I calculated the density and lattice parameter a of 6 crystals with the zinc-blende structure that contain tellurium with LDA in VASP. The results are in the table. For completeness: the mean atomic mass is derived from the formula alone.

```
crystal  mean atomic mass (u)  density (g/cm³)  a (Å)
NbTe                    110.3             6.26   6.16
MgTe                     76.0             3.91   6.37
BiTe                    168.3             6.37   7.06
LaTe                    133.3             5.00   7.07
PbTe                    167.4             6.13   7.13
BaTe                    132.5             3.93   7.65
```

Of the crystals in the table, BiTe has the highest density, 6.37 g/cm³, and MgTe the lowest density, 3.91 g/cm³. There is a tendency for the density to be higher in crystals whose mean atomic mass is higher. LaTe and NbTe go against this. The mean atomic mass of LaTe is higher (133.3 u against 110.3 u), but its density is lower (5.00 g/cm³ against 6.26 g/cm³). LaTe is less dense than NbTe because its volume per atom is larger, 44.26 Å³ against 29.24 Å³. This holds although its atoms are heavier, as density is mean atomic mass over volume per atom.